# Calculated formation energy, volume per atom and net spin moment per atom for crystals of space group R-3m

This table holds calculated formation energy, volume per atom and net spin moment per atom for 17 crystals of space group R-3m. The calculations used PBE and were run in VASP. Unlike the other columns, the mean atomic mass follows from the formula alone and needs no calculation.

| crystal | formation energy (eV/atom) | mean atomic mass (u) | volume per atom (Å³) | net moment per atom (μB) |
|---|---|---|---|---|
| Li2MgMn3O8 | -2.03 | 24 | 10.08 | 0.64 |
| Eu2TeO | -2.02 | 112 | 24.08 | 3.50 |
| Ca3Ni6PtB2 | -0.48 | 57 | 13.85 | 0.00 |
| Mn4Co9Ru2Si5 | -0.38 | 55 | 11.48 | 1.09 |
| TiCo2Ni | -0.31 | 56 | 11.68 | 0.44 |
| K4NiAu6Ge2 | -0.29 | 119 | 26.37 | 0.00 |
| Co2SO | -0.25 | 41 | 11.17 | 0.00 |
| Ta6Co6Ni | -0.25 | 115 | 13.74 | 0.00 |
| Mn3SnN | -0.21 | 60 | 12.65 | 0.00 |
| Y2Co11Ni6 | -0.15 | 62 | 12.60 | 1.01 |
| Nb4Co7W2 | -0.14 | 89 | 13.44 | 0.04 |
| CaMg2Co6Ni3 | -0.02 | 52 | 13.50 | 0.83 |
| AlInCo4Ru2 | 0.04 | 72 | 13.30 | 1.08 |
| Mn5In2C3 | 0.04 | 54 | 11.92 | 0.00 |
| V6FeMo6 | 0.05 | 72 | 14.41 | 0.00 |
| LaCr6Sn5 | 0.12 | 87 | 18.16 | 0.16 |
| Co2Cu2Ag | 0.16 | 71 | 12.83 | 0.67 |

At the top of the volume per atom range is K4NiAu6Ge2 with 26.37 Å³, and at the bottom is Li2MgMn3O8 with 10.08 Å³. The mean atomic mass and the volume per atom tend to move together in this set: crystals with a higher mean atomic mass usually have a larger volume per atom. Y2Co11Ni6 does not follow this: its mean atomic mass is higher than that of CaMg2Co6Ni3 (62 u against 52 u), yet its volume per atom is smaller (12.60 Å³ against 13.50 Å³).